Crystals that contain zinc: elastic constant C44 and Young's modulus

UPET calculations at the PET-OMAD-S level were carried out for 19 crystals that contain zinc, and the resulting elastic constant C44 and Young's modulus are tabulated below.

```json
[
  {"crystal": "Zn3Sb", "structure": "Cu3Au type", "C44 (GPa)": 1.30, "Young's modulus (GPa)": 9.5},
  {"crystal": "Zn2CdHgTe4", "structure": "R3m", "C44 (GPa)": 14.96, "Young's modulus (GPa)": 43.9},
  {"crystal": "Zn3Hg3TeSe2S3", "structure": "P31m", "C44 (GPa)": 16.08, "Young's modulus (GPa)": 51.9},
  {"crystal": "Zn3HgTe2S2", "structure": "P3m1", "C44 (GPa)": 17.16, "Young's modulus (GPa)": 52.0},
  {"crystal": "Li2Zn3Te4", "structure": "P-43m", "C44 (GPa)": 18.62, "Young's modulus (GPa)": 41.5},
  {"crystal": "ZnTe", "structure": "wurtzite", "C44 (GPa)": 19.92, "Young's modulus (GPa)": 60.1},
  {"crystal": "Zn2TeSe", "structure": "P3m1", "C44 (GPa)": 20.59, "Young's modulus (GPa)": 64.8},
  {"crystal": "ZnCd2HgSe4", "structure": "P-4m2", "C44 (GPa)": 24.64, "Young's modulus (GPa)": 46.4},
  {"crystal": "LaZnGaPt", "structure": "R3m", "C44 (GPa)": 25.92, "Young's modulus (GPa)": 56.8},
  {"crystal": "MgZn2Se2S", "structure": "I-4m2", "C44 (GPa)": 27.42, "Young's modulus (GPa)": 59.7},
  {"crystal": "ZnCdSe2", "structure": "P-4m2", "C44 (GPa)": 29.15, "Young's modulus (GPa)": 56.5},
  {"crystal": "CaZnC2O6", "structure": "R-3", "C44 (GPa)": 36.21, "Young's modulus (GPa)": 100.9},
  {"crystal": "CaZn5", "structure": "P6/mmm", "C44 (GPa)": 45.14, "Young's modulus (GPa)": 101.3},
  {"crystal": "LiZnPtSn", "structure": "F-43m", "C44 (GPa)": 58.86, "Young's modulus (GPa)": 65.7},
  {"crystal": "Mg3ZnSn2O8", "structure": "R-3m", "C44 (GPa)": 73.06, "Young's modulus (GPa)": 202.9},
  {"crystal": "TiZn3", "structure": "Cu3Au type", "C44 (GPa)": 76.03, "Young's modulus (GPa)": 125.0},
  {"crystal": "ZnNiCu2", "structure": "P4/mmm", "C44 (GPa)": 92.45, "Young's modulus (GPa)": 171.8},
  {"crystal": "Ta3ZnMo3Ge", "structure": "R3", "C44 (GPa)": 107.27, "Young's modulus (GPa)": 242.5},
  {"crystal": "HfZnN2", "structure": "I4_1/amd", "C44 (GPa)": 110.76, "Young's modulus (GPa)": 264.5}
]
```

- Where the Young's modulus is higher, the elastic constant C44 is, as a rule, higher too.
- Against this trend, the elastic constant C44 of Zn2TeSe (20.59 GPa) is lower than that of ZnCdSe2 (29.15 GPa), even though the Young's modulus of Zn2TeSe (64.8 GPa) is higher than that of ZnCdSe2 (56.5 GPa).
- Of all entries, the elastic constant C44 is highest for HfZnN2 (110.76 GPa) and lowest for Zn3Sb (1.30 GPa).